Calculated surface energy and minimum direct gap of films with (11-20) faces

The following table reports calculated surface energy and minimum direct gap for 10 films with (11-20) faces. The calculations were made with PBEsol, and GPAW was used throughout.

| crystal | crystal structure | film | surface energy (J/m²) | minimum direct gap (eV) |
|---|---|---|---|---|
| Mg3HgTe2S2(11-20) | P3m1 | 10.8 Å | 0.26 | 1.6 |
| ZnCdSe2(11-20) | P3m1 | 8.3 Å | 0.29 | 1.8 |
| LiNbS3(11-20) | R-3 | 12.3 Å | 0.37 | 1.0 |
| ScTlSe2(11-20) | R-3m | 3.9 Å | 0.41 | 2.0 |
| HfTeO(11-20) | P3m1 | 7.1 Å | 0.48 | 1.6 |
| NaInSe2(11-20) | R-3m | 6.0 Å | 0.49 | 1.0 |
| Mg4InSb(11-20) | R-3m | 4.8 Å | 0.58 | 0.5 |
| AlGaSbAs(11-20) | P3m1 | 6.2 Å | 0.60 | 0.8 |
| Al2SbAs(11-20) | R3m | 8.4 Å | 0.64 | 1.2 |
| Al2Ga2InAs5(11-20) | R3m | 6.1 Å | 0.72 | 0.4 |

- A tendency is apparent: the minimum direct gap is mostly smaller in those crystals where the surface energy is higher.
- The tendency does not hold for ScTlSe2(11-20) and Mg3HgTe2S2(11-20). With a surface energy of 0.41 J/m², ScTlSe2(11-20) lies above Mg3HgTe2S2(11-20) at 0.26 J/m², yet the minimum direct gap of ScTlSe2(11-20) is larger, with 2.0 eV against 1.6 eV.
- Taking separately the 3 crystals that contain indium, one obtains a mean minimum direct gap of 0.6 eV. The remaining crystals give 1.4 eV.
- The values of minimum direct gap lie between 0.4 eV, found for Al2Ga2InAs5(11-20), and 2.0 eV, found for ScTlSe2(11-20).